### Crystals of three elements: formation energy, volume per atom and density

For 13 crystals of three elements, the formation energy, volume per atom and density were calculated at the PBEsol level in Quantum ESPRESSO. The results are tabulated below. The mean atomic mass column was taken from the formula, not from the calculations.

```
crystal   structure  formation energy (eV/atom)  volume per atom (Å³)  density (g/cm³)  mean atomic mass (u)
Na5BrCl4       R-3m                     -1.8191                22.862              2.4                  33.7
Mg3Zn2S5       Immm                     -1.1097                16.738              3.6                  36.4
ScAl3N4       Pm-3m                     -1.4098                 9.175              4.1                  22.7
Zn5CdS6        P3m1                     -0.7748                20.035              4.4                  52.6
AlIn3Sb4      P-43m                     -0.0851                33.108              5.4                 107.3
BaInP      P6_3/mmc                     -0.5489                28.588              5.5                  94.4
Ga3AsN2        P3m1                     -0.2095                14.677              5.9                  52.0
Zr2SO         P-6m2                     -2.0574                14.555              6.6                  57.6
Nb3IrSi4         Pm                     -0.5161                14.750              8.2                  72.9
InAu3Se2       Pmma                      0.0756                27.046              8.8                 143.9
Nb6SnSb        Pm-3                     -0.2838                18.060              9.2                  99.7
Al2Cu2Pt        R3m                     -0.2544                13.585              9.2                  75.2
GaAgRe2      P4/mmm                      0.6328                14.710             15.5                 137.5
```

Of all entries, GaAgRe2 had the highest density (15.5 g/cm³) and Na5BrCl4 the lowest (2.4 g/cm³). As a rule, where the density was higher, the mean atomic mass was higher too. Nb3IrSi4 and AlIn3Sb4 went against this trend. Nb3IrSi4 had the higher density of the two (8.2 g/cm³ against 5.4 g/cm³), yet its mean atomic mass was lower: 72.9 u against 107.3 u. Although AlIn3Sb4 had heavier atoms than Nb3IrSi4, it was less dense. The volume per atom explained this: 33.108 Å³ for AlIn3Sb4 and 14.750 Å³ for Nb3IrSi4. As density is mean atomic mass over volume per atom, the volume difference was the reason.